**Hydrogen vacancies and their defect formation energy, outward shift of the neighbours and maximum shift of a host atom**

This table covers 9 hydrogen vacancies. It gives their defect formation energy, outward shift of the neighbours and maximum shift of a host atom, calculated with SevenNet-0. The program was SevenNet.

| crystal | crystal structure | defect | defect formation energy (eV) | mean outward shift of neighbours (Å) | max. shift of a host atom (Å) |
|---|---|---|---|---|---|
| NbH2 | fluorite | H vacancy, cell of 47 atoms | −0.3 | −0.1 | 0.1 |
| CaH2 | Pnma | H vacancy (4-fold site), cell of 23 atoms | −0.2 | 0.1 | 0.1 |
| Ba3CaH8 | Pm-3m | H vacancy, cell of 47 atoms | 0.2 | 0.0 | 0.2 |
| TiNbH4 | R-3m | H vacancy (4-fold site), cell of 23 atoms | 0.3 | −0.1 | 0.3 |
| Si3H | – | H vacancy, sheet, cell of 31 atoms | 0.6 | −0.1 | 0.1 |
| Sr2AsH | P4/mmm | H vacancy, cell of 31 atoms | 0.8 | 0.1 | 0.1 |
| AgHF2 | R-3m | H vacancy, cell of 31 atoms | 2.0 | 0.5 | 0.5 |
| ScHO2 | Pnma | H vacancy, cell of 31 atoms | 2.4 | 0.2 | 0.2 |
| H4NF | P6_3mc | H vacancy (site 2 of 2), cell of 35 atoms | 3.0 | 0.4 | 0.4 |

In most cases a larger outward shift of the neighbours goes with a higher defect formation energy. This is a tendency, not a law. An exception: the H vacancy in CaH2 has a larger outward shift of the neighbours than the H vacancy in Si3H (0.1 Å against −0.1 Å). Its defect formation energy is lower all the same (−0.2 eV against 0.6 eV). Of all entries, the H vacancy in H4NF has the highest defect formation energy: 3.0 eV. At the other end is the H vacancy in NbH2, with −0.3 eV.